Calculated gap between filled and empty levels and maximum atomic spin moment for antimony-doped crystals

Let's start with the table. It has 9 antimony-doped crystals, and the gap between filled and empty levels and maximum atomic spin moment for each come from calculations with AM05 in VASP. The structures weren't relaxed again. They had been relaxed with r2SCAN before.

| crystal | crystal structure | defect | gap between filled and empty levels (eV) | max. spin moment of an atom (μB) |
|---|---|---|---|---|
| NaTi2BiO6 | R3 | Sb-doped, cell of 40 atoms | 0.000 | 0.19 |
| CdAg2SiS4 | Pmn2_1 | Sb-doped, cell of 32 atoms | 0.000 | 0.15 |
| Cd5HgSe5S | R3 | Sb-doped, cell of 48 atoms | 0.027 | 0.21 |
| Mg2AlAgTe4 | I-42m | Sb-doped, cell of 40 atoms | 0.136 | 0.20 |
| Mg2SiO4 | P-3m1 | Sb-doped, cell of 42 atoms | 0.165 | 0.22 |
| MgSe | wurtzite | Sb-doped, cell of 48 atoms | 0.275 | 0.26 |
| Al2SiGeO7 | Cm | Sb-doped, cell of 44 atoms | 0.471 | 0.21 |
| MgCN2 | R-3m | Sb-doped, cell of 64 atoms | 0.474 | 0.31 |
| MoBiF6 | R-3 | Sb-doped, cell of 32 atoms | 1.372 | 2.54 |

The maximum atomic spin moment spans from 0.15 μB for Sb-doped CdAg2SiS4 up to 2.54 μB for Sb-doped MoBiF6. There's a tendency here. Where the maximum atomic spin moment is larger, the gap between filled and empty levels is usually larger as well. If you compare Sb-doped Mg2SiO4 with Sb-doped Al2SiGeO7, it goes against the trend. Sb-doped Mg2SiO4 has the larger maximum atomic spin moment (0.22 μB against 0.21 μB), and still its gap between filled and empty levels (0.165 eV) is smaller than that of Sb-doped Al2SiGeO7 (0.471 eV).